Lattice parameter a and density of crystals of space group P6_3/mmc that contain carbon

We used VASP with AM05 to calculate the lattice parameter a and density of 9 crystals of space group P6_3/mmc that contain carbon. The table shows what came out.

| crystal | a (Å) | density (g/cm³) |
|---|---|---|
| Nb2PC | 3.270 | 7.090 |
| Ti3GeC2 | 3.062 | 5.542 |
| Nb2AsC | 3.305 | 8.024 |
| Nb2SnC | 3.234 | 8.412 |
| Al2GeC | 3.080 | 4.397 |
| Nb2SbC | 3.316 | 8.520 |
| Nb2GaC | 3.124 | 7.793 |
| Li2GeC | 2.730 | 3.222 |
| Nb2CS | 3.274 | 7.076 |

Crystals with a larger lattice parameter a mostly also have a higher density. One case that goes against this is Nb2CS compared with Nb2SnC. With a lattice parameter a of 3.274 Å against 3.234 Å, Nb2CS has the larger lattice parameter a, but its density of 7.076 g/cm³ is lower than the 8.412 g/cm³ of Nb2SnC. We can follow a single element down its group in Nb2PC 3.270 Å, Nb2AsC 3.305 Å, Nb2SbC 3.316 Å. The lattice parameter a increases at each step. For the 6 crystals in the table that contain niobium, the mean lattice parameter a comes to 3.254 Å. For all the others it is 2.957 Å. Nb2SbC comes out with the largest lattice parameter a in the table, 3.316 Å, while Li2GeC has the smallest, 2.730 Å.